I used the unnamed code with r2SCAN to calculate the elastic constant C33, minimum optical phonon frequency and basal-plane Drude plasma energy of 12 crystals of space group P4/mmm that contain niobium. The table collects the results.

| crystal | C33 (GPa) | min. optical phonon at Γ (cm⁻¹) | basal-plane Drude plasma energy (eV) |
|---|---|---|---|
| TiNb3 | 196.95 | 97.0 | 7.24 |
| NbCu2Ir | 214.97 | 121.6 | 6.24 |
| Nb2CuRu | 226.11 | 92.4 | 5.37 |
| TiNb2Al | 241.23 | 137.1 | 4.23 |
| Ta3Nb | 265.54 | 97.8 | 8.60 |
| Nb3W | 295.35 | 107.6 | 8.33 |
| TaNbW2 | 383.02 | 143.4 | 7.99 |
| Nb2RuMo | 431.90 | 123.8 | 4.52 |
| NbMo3 | 453.15 | 166.8 | 7.67 |
| NbW3 | 489.01 | 151.1 | 6.95 |
| HfNbCN | 564.87 | 171.6 | 7.55 |
| TiNbCN | 656.55 | 237.7 | 7.42 |

In these data the basal-plane Drude plasma energy shows no clear dependence on the elastic constant C33. The basal-plane Drude plasma energy ranges from 4.23 eV for TiNb2Al to 8.60 eV for Ta3Nb.